Here are 10 crystals that contain magnesium. We calculated their band gaps with DD-RSH-CAM, using VASP. Structures first, then these numbers. The structures were relaxed with PBEsol. The mean atomic mass is just the formula, worked out. No calculation needed.

```json
[
  {"crystal": "MgAlSbTe (R3m)", "band gap (eV)": 2.138, "mean atomic mass (u)": 75.16},
  {"crystal": "Lu2MgHfO6 (R3)", "band gap (eV)": 7.864, "mean atomic mass (u)": 64.87},
  {"crystal": "La2MgHfO6 (R3)", "band gap (eV)": 7.659, "mean atomic mass (u)": 57.66},
  {"crystal": "MgSc2HfO6 (R3)", "band gap (eV)": 8.056, "mean atomic mass (u)": 38.87},
  {"crystal": "MgHfAl2O6 (R3)", "band gap (eV)": 8.626, "mean atomic mass (u)": 35.28},
  {"crystal": "MgZnO2 (I-42d)", "band gap (eV)": 5.357, "mean atomic mass (u)": 30.42},
  {"crystal": "MgZnAl2Ga2O8 (Imm2)", "band gap (eV)": 7.114, "mean atomic mass (u)": 29.36},
  {"crystal": "MgAlGaO4 (Imma)", "band gap (eV)": 7.580, "mean atomic mass (u)": 26.43},
  {"crystal": "MgTiN2 (I-42d)", "band gap (eV)": 3.810, "mean atomic mass (u)": 25.05},
  {"crystal": "MgO (rock salt)", "band gap (eV)": 8.362, "mean atomic mass (u)": 20.15}
]
```

What about the mean atomic mass and the band gap? In this table I don't see a clear link between them.